The table below lists the maximum atomic spin moment and density of states near the Fermi level of 20 point defects in crystals that contain vanadium. All values were calculated with PBEsol using Quantum ESPRESSO.

| crystal | crystal structure | defect | max. spin moment of an atom (μB) | DOS within 0.4 eV of the Fermi level (states/eV per atom) |
|---|---|---|---|---|
| V2CO2 | – | Sc-doped, sheet, cell of 20 atoms | 0.4 | 0.55 |
| ZrV | CsCl type | Zr-on-V antisite, cell of 32 atoms | 1.8 | 1.37 |
| VClO | – | 12.5% S, sheet | 1.5 | 0.71 |
| VCuSeS | Pmm2 | 12.5% Cd | 1.6 | 0.44 |
| VSe2 | – | Sb-doped, sheet, cell of 36 atoms | 0.5 | 0.61 |
| V3Au | Pm-3n | Cd-doped, cell of 32 atoms | 0.0 | 1.38 |
| Ti2VPt | Heusler | Pt vacancy, cell of 31 atoms | 1.5 | 1.03 |
| VMoN2 | P3m1 | 25% Fe | 2.7 | 0.45 |
| VO2 | P4_2/mnm | 12.5% Bi | 0.8 | 0.42 |
| ZrVSe4 | Pc | V interstitial, cell of 25 atoms | 1.8 | 0.44 |
| ZrVCoSi2 | I-4m2 | 10% Ge | 0.9 | 0.85 |
| NbVO4 | P-42_1m | V vacancy, cell of 23 atoms | 0.9 | 0.27 |
| VPtSi | half-Heusler | 25% Al | 0.7 | 0.74 |
| Mg4VN4 | P-43m | 25% C | 0.0 | 0.01 |
| NbV3O8 | Pmm2 | 12.5% N | 0.5 | 0.35 |
| VO | rock salt | Sn-doped, cell of 32 atoms | 1.6 | 0.64 |
| Nb3VC2N2 | P3m1 | 25% Cl | 0.9 | 0.60 |
| VWN2 | P-6m2 | 16.7% Co | 1.0 | 0.43 |
| NbVC2 | P-6m2 | V vacancy, cell of 35 atoms | 0.0 | 0.64 |
| TiVO4 | Cmmm | 12.5% Cl | 1.2 | 0.44 |

The density of states near the Fermi level of Cd-doped V3Au, 1.38 states/eV per atom, is the highest in the table, while that of Mg4VN4 with 25% C, 0.01 states/eV per atom, is the lowest. If we compare the density of states near the Fermi level with the maximum atomic spin moment, no clear pattern appears in this set of crystals. The mean density of states near the Fermi level is 0.89 states/eV per atom for the 3 crystals that contain zirconium, and 0.57 states/eV per atom for those that do not.